Calculated bulk modulus and shear modulus of crystals that contain niobium

This table gives the bulk modulus and shear modulus of 12 crystals that contain niobium. All values were calculated with PBEsol using the unnamed plane-wave code.

| crystal | structure | bulk modulus (GPa) | shear modulus (GPa) |
|---|---|---|---|
| NbMo2N3 | P6_322 | 364.13 | 219.68 |
| Ba2NbGaO6 | P4/mmm | 159.71 | 99.21 |
| NbNi2Si2 | I4/mmm | 209.14 | 87.18 |
| NbMoN2 | P-31m | 355.25 | 192.18 |
| NbMoN2 | P-6m2 | 356.34 | 201.01 |
| TaNb3CN3 | P3m1 | 237.85 | 55.54 |
| HfTiNbN3 | P3m1 | 297.39 | 173.78 |
| NbSi3C4 | P3m1 | 211.58 | 102.80 |
| Ti3NbSi4 | Pmm2 | 154.67 | 88.46 |
| Nb2Mo | I4/mmm | 210.94 | 61.61 |
| NbSiC2 | R3m | 200.90 | 78.80 |
| Ta5NbN6 | P-62m | 359.67 | 225.19 |

Looking at the bulk moduli and shear moduli together, a higher bulk modulus is mostly accompanied by a higher shear modulus. The tendency does not hold for TaNb3CN3 and Ba2NbGaO6. The bulk modulus of TaNb3CN3 is higher (237.85 GPa, against 159.71 GPa for Ba2NbGaO6). Its shear modulus is lower (55.54 GPa, against 99.21 GPa). I obtain the highest shear modulus for Ta5NbN6, with 225.19 GPa, and the lowest for TaNb3CN3, with 55.54 GPa. Separating the 6 crystals that contain nitrogen from the rest gives mean shear moduli of 177.90 GPa and 86.34 GPa, respectively.